We calculated the formation energy, maximum atomic spin moment and volume per atom of 13 crystals that contain gallium. The method was PBE. The calculations ran in VASP. The mean atomic mass is not a result of the calculations. It follows from the formula.

```
crystal,formation energy (eV/atom),mean atomic mass (u),max. spin moment of an atom (μB),volume per atom (Å³)
Cr4GaS8 (F-43m),-0.684,41,2.74,18.7
Lu2Ga3Co (P6_3/mmc),-0.574,103,0.32,18.4
Sr2MnGa3As4 (P2/m),-0.534,74,3.69,25.2
Y3Ga8Fe3 (Immm),-0.461,71,2.40,17.5
CaLiGa2Ni2 (Cmcm),-0.399,51,0.00,16.3
La2MnGa2Co (P4/nmm),-0.351,89,3.31,22.1
GaNi4Ge3 (Pmc2_1),-0.306,65,0.00,13.7
SrGa9Ni2 (P6/mmm),-0.301,69,0.00,18.3
Ta6Ga16Co6Ru (Fm-3m),-0.228,92,0.00,14.4
AlGa2Ni4B2 (P4/mmm),-0.221,47,0.00,10.8
Y2Cr5Ga9 (I4/mmm),-0.169,67,2.96,16.3
Mn4Al7Ga6Ge4 (F-43m),-0.082,53,0.45,15.9
Li2VGaFe (Cmce),0.172,38,2.00,16.1
```

The maximum atomic spin moment and the volume per atom tend to rise together. There may be exceptions. Not every pair follows the trend. For Mn4Al7Ga6Ge4, the maximum atomic spin moment is 0.45 μB and the volume per atom is 15.9 Å³. For SrGa9Ni2, they are 0.00 μB and 18.3 Å³. So Mn4Al7Ga6Ge4 has the larger maximum atomic spin moment but the smaller volume per atom. Compare Y2Cr5Ga9 with Lu2Ga3Co. The maximum atomic spin moment is 2.96 μB for Y2Cr5Ga9 and 0.32 μB for Lu2Ga3Co. Y2Cr5Ga9 thus has the larger maximum atomic spin moment. Its volume per atom is nevertheless smaller, with 16.3 Å³ versus 18.4 Å³. This is another exception. Split the table into two groups. The 3 crystals that contain manganese have a mean volume per atom of 21.1 Å³. The rest have a mean of 16.1 Å³.